## Bulk modulus and formation energy computed for crystals of space group I4/mmm that contain lead

Here are 20 crystals of space group I4/mmm that contain lead. For each I give the bulk modulus and formation energy as I calculated them at the MACE-MPA-0 level with MACE 0.3.16.

| crystal | bulk modulus (GPa) | formation energy (eV/atom) |
|---|---|---|
| GaPb2 | 41.0 | 0.046 |
| SrMnPb2 | 24.2 | −0.023 |
| SrMnPbBi | 29.8 | −0.174 |
| Y2InPb5 | 48.7 | −0.308 |
| Pb3Te2S | 38.4 | −0.427 |
| Sn4PbSe5 | 46.5 | −0.461 |
| Pb4TeSe2S | 42.6 | −0.508 |
| SnPb4Se2S3 | 46.8 | −0.519 |
| SnPb4Se5 | 44.1 | −0.546 |
| SnPb6Se7 | 43.9 | −0.554 |
| Pb5Se4S | 44.4 | −0.567 |
| Mg3Pb2As2O2 | 59.6 | −1.001 |
| Li2PbSb2O7 | 108.5 | −1.659 |
| Ba2PdPbO4 | 76.5 | −1.754 |
| Ba2CaGe4PbO12 | 157.7 | −2.037 |
| Ba4NbRuPb2O12 | 101.7 | −2.160 |
| TaNbAl2Pb4O12 | 167.7 | −2.290 |
| Li2Ta2PbO7 | 114.1 | −2.594 |
| Ba4ZrHfPb2O12 | 123.0 | −2.638 |
| Ba4Zr2SnPbO12 | 131.0 | −2.731 |

Of all the crystals here, TaNbAl2Pb4O12 has the highest bulk modulus, 167.7 GPa, and SrMnPb2 the lowest bulk modulus, 24.2 GPa. Where the formation energy is higher, the bulk modulus is mostly lower.

I'd point out Y2InPb5 and SnPb6Se7 as a counterexample. Y2InPb5 has a formation energy of −0.308 eV/atom and SnPb6Se7 one of −0.554 eV/atom, while their bulk moduli are 48.7 GPa and 43.9 GPa, so the bulk modulus of Y2InPb5 is higher. I averaged the bulk modulus separately: 115.5 GPa for the 9 crystals that contain oxygen, and 40.9 GPa for the rest.